The following table holds band gap, density and mean nearest-neighbour distance of 10 crystals of space group P1, as computed with PBEsol in VASP 6.6.1. The column of mean atomic mass comes from the chemical formula alone.

```
crystal	mean atomic mass (u)	band gap (eV)	density (g/cm³)	mean nearest-neighbour distance (Å)
SiGe2PbN4O2	46.86	1.57	5.329	1.7714
ZrNb2Si3O12	30.74	0.66	3.226	1.6925
CuAsN2	41.62	0.00	5.959	1.8455
Mg2WMoH4O10	27.36	4.15	3.864	1.5409
Pt8SeS7	116.50	0.19	11.296	2.3150
CrWMo2O12	38.73	1.20	4.839	1.7417
ZnHg4Te5	150.57	0.00	7.540	2.7454
Ga6In2SbAsP6	64.41	0.62	4.725	2.3938
TiO2	26.62	3.59	1.787	1.8106
Si3GeAs4O2	48.86	0.70	4.047	1.9633
```

The table shows the mean atomic mass mostly running against the band gap: larger band gap, lower mean atomic mass. Not every pair follows the pattern. For SiGe2PbN4O2 and ZrNb2Si3O12, the band gaps are 1.57 eV and 0.66 eV, so SiGe2PbN4O2 has the larger band gap, yet the mean atomic masses are 46.86 u and 30.74 u, and the mean atomic mass of SiGe2PbN4O2 is the higher one. The 6 crystals that contain oxygen have a mean band gap of 1.98 eV. The others average 0.20 eV.